This table collects calculated minimum optical phonon frequency and formation energy for 8 crystals of space group R-3. The method throughout is PET-MAD-S 1.6, and the program is UPET. The mean atomic mass is not a result of the calculations. It follows directly from the chemical formula.

```
crystal   min. optical phonon at Γ (cm⁻¹)  mean atomic mass (u)  formation energy (eV/atom)
PdSnCl6                             100.0                 54.73                     -0.8248
HfZnF6                               89.9                 44.73                     -3.5261
CaPdBr6                              59.4                 78.24                     -1.1186
PdSnBr6                              52.9                 88.07                     -0.6507
CuAuSn2                              47.7                124.48                     -0.0478
MgTiF6                              -28.6                 23.27                     -3.7865
NbGaBr6                             -38.6                 80.26                     -1.0166
Al7CCl12                           -466.6                 31.31                     -1.0609
```

Of the crystals listed, CuAuSn2 has the highest formation energy, at -0.0478 eV/atom, and MgTiF6 has the lowest formation energy, at -3.7865 eV/atom. The formation energy and the mean atomic mass tend to go together here. Where the formation energy is higher, the mean atomic mass is mostly higher as well. PdSnCl6 and CaPdBr6 show an exception. The formation energy is higher for PdSnCl6 (-0.8248 eV/atom, against -1.1186 eV/atom for CaPdBr6), yet the mean atomic mass of PdSnCl6 is lower: 54.73 u against 78.24 u. For the 3 crystals that contain tin, the mean formation energy comes to -0.5078 eV/atom. The remaining crystals give a mean of -2.1017 eV/atom.

The frequencies in this table follow the common convention that imaginary values are printed with a minus sign. Whenever one appears, the structure it belongs to is not stable in this form.